# Crystals of three elements: band gaps

The table below lists band gaps for 6 crystals of three elements, calculated with PBEsol in Quantum ESPRESSO. Unlike the other columns, mean atomic mass follows from the formula and was not calculated.

```
crystal,structure,mean atomic mass (u),band gap (eV)
KMgF3,cubic perovskite,24.08,7.2
KTaO3,cubic perovskite,53.61,2.2
ZrSiO4,I4_1/amd,30.55,4.7
BiClO,P4/nmm,86.81,2.5
BaTiO3,R3m,46.64,2.4
LiTaO3,R3c,47.18,3.8
```

Of all entries, KMgF3 has the largest band gap, at 7.2 eV. KTaO3 has the smallest, at 2.2 eV. There is an inverse tendency between band gap and mean atomic mass. Where the band gap is larger, the mean atomic mass is mostly lower. BiClO goes against this: its band gap is larger than that of KTaO3 (2.5 eV against 2.2 eV), yet its mean atomic mass is higher (86.81 u against 53.61 u).

As a rule, band gaps calculated with PBEsol come out smaller than measured.